Longitudinal speed of sound, minimum optical phonon frequency and density in crystals of space group C222

This table reports calculated longitudinal speed of sound, minimum optical phonon frequency and density for 20 crystals of space group C222. The calculations used PET-OMat-S in UPET.

| crystal | longitudinal speed of sound (km/s) | min. optical phonon at Γ (cm⁻¹) | density (g/cm³) |
|---|---|---|---|
| TiNb2Si6 | 7.91 | 134.3 | 5.08 |
| ZrTaV2Si8 | 7.28 | 109.7 | 5.79 |
| TaNb3Si8 | 7.26 | 141.7 | 6.40 |
| WMo2Si6 | 7.15 | 156.6 | 7.41 |
| ZrTa2Si6 | 6.50 | 104.1 | 7.49 |
| HfVMo2O8 | 6.07 | 117.8 | 5.82 |
| ZrHf2TaSi8 | 6.02 | 92.5 | 7.41 |
| Si11Sn | 6.00 | 21.8 | 3.59 |
| ZrHf3O8 | 5.86 | 112.5 | 7.33 |
| NbMo2Ge6 | 5.71 | 114.4 | 8.41 |
| NiCu2Ru3Mo2 | 5.52 | 26.1 | 10.52 |
| Hf3WO8 | 5.35 | 106.8 | 8.33 |
| Zr2TaGe6 | 5.25 | 81.9 | 8.34 |
| Zn3Te2Se | 3.84 | 51.5 | 5.93 |
| V2Zn5In | 3.62 | 57.7 | 7.08 |
| CoNiSn8 | 3.46 | 41.8 | 7.67 |
| NiPdSn8 | 3.12 | 44.4 | 7.63 |
| NiCuSn8 | 3.00 | 44.3 | 7.37 |
| CuPdSn8 | 3.00 | 48.0 | 7.45 |
| NiAuSn8 | 2.96 | 38.4 | 8.01 |

Across the table, longitudinal speed of sound and minimum optical phonon frequency tend to increase together: crystals with a higher longitudinal speed of sound mostly have a higher minimum optical phonon frequency. Si11Sn and V2Zn5In run counter to this trend. The longitudinal speed of sound is 6.00 km/s for Si11Sn and 3.62 km/s for V2Zn5In, whereas the minimum optical phonon frequency is 21.8 cm⁻¹ and 57.7 cm⁻¹, so that the minimum optical phonon frequency of Si11Sn is lower despite its higher longitudinal speed of sound. NiCu2Ru3Mo2 and CuPdSn8 do not follow the tendency either. The longitudinal speed of sound of NiCu2Ru3Mo2 (5.52 km/s) is higher than that of CuPdSn8 (3.00 km/s), and the minimum optical phonon frequency of NiCu2Ru3Mo2 (26.1 cm⁻¹) is nevertheless lower than that of CuPdSn8 (48.0 cm⁻¹). The longitudinal speed of sound ranges from 2.96 km/s for NiAuSn8 to 7.91 km/s for TiNb2Si6. HfVMo2O8 (6.07 km/s) and Si11Sn (6.00 km/s) are nearly matched in longitudinal speed of sound. Their minimum optical phonon frequency, by contrast, is 117.8 cm⁻¹ and 21.8 cm⁻¹, respectively.